# Worked example: densities of states near the Fermi level of crystals of space group R-3m

Consider the 10 crystals of space group R-3m in the table below, whose densities of states near the Fermi level have been obtained from rev-vdW-DF2 calculations run in CP2K. The calculations were done on structures relaxed beforehand with a separate method, PBE. The mean atomic mass is fixed by the formula, so it is not among the calculated results.

```
crystal	mean atomic mass (u)	DOS within 0.2 eV of the Fermi level (states/eV per atom)
Cd2PI	95.7	0.21
Cd2AsI	106.7	0.24
Ti4MoC5	34.7	0.26
Cd2SbI	118.4	0.31
AlCu	45.3	0.31
HfNbC2	73.9	0.32
Hf3Ti2N5	70.1	0.36
In2Au3Pd3	142.5	0.37
Ga3Ge2	70.9	0.43
TiTaSi2	71.2	0.62
```

The density of states near the Fermi level ranges from 0.21 states/eV per atom for Cd2PI up to 0.62 states/eV per atom for TiTaSi2. The mean atomic mass does not follow the density of states near the Fermi level in any obvious way here.